**Substitution energy, distance to the site's neighbours, change in volume per atom and density of states near the Fermi level for a set of point defects in crystals that contain niobium**

The following values of the substitution energy, distance to the site's neighbours, change in volume per atom and density of states near the Fermi level refer to 6 point defects in crystals that contain niobium and were obtained from PBEsol calculations performed with the unnamed code.

\begin{tabular}{lrrrrrr}
\hline
crystal & crystal structure & defect & substitution energy (eV) & mean distance to neighbours (Å) & change in volume (\%) & DOS within 0.4 eV of the Fermi level (states/eV per atom) \\
\hline
NbN & NiAs type & B-doped, cell of 36 atoms & 1.89 & 2.2082 & 0.668 & 0.27 \\
Ta2Nb4C3 & Cm & W-doped, cell of 27 atoms & 0.48 & 2.1402 & -0.706 & 0.41 \\
Nb3Te & Pm-3n & Se-doped, cell of 32 atoms & 0.11 & 2.8786 & -0.958 & 0.52 \\
TaNb3Al12 & P2/m & Ga-doped, cell of 32 atoms & 0.00 & 2.8142 & -0.025 & 0.17 \\
Nb & bcc & Ru-doped, cell of 32 atoms & -0.91 & 2.7767 & -0.903 & 1.31 \\
Nb2C & CdI2 type & O-doped, cell of 27 atoms & -2.09 & 2.2081 & -0.092 & 0.47 \\
\hline
\end{tabular}

With 1.31 states/eV per atom, Ru-doped Nb shows the highest density of states near the Fermi level of the set, while Ga-doped TaNb3Al12, with 0.17 states/eV per atom, shows the lowest. A tendency can be seen for the change in volume per atom to be smaller in those crystals whose density of states near the Fermi level is higher. One departure from this pattern concerns B-doped NbN and Ga-doped TaNb3Al12. The density of states near the Fermi level of B-doped NbN is higher (0.27 states/eV per atom against 0.17 states/eV per atom), while its change in volume per atom is larger (0.668 % against -0.025 %).

The defects are neutral, and their energies refer to atoms exchanged with the pure elements.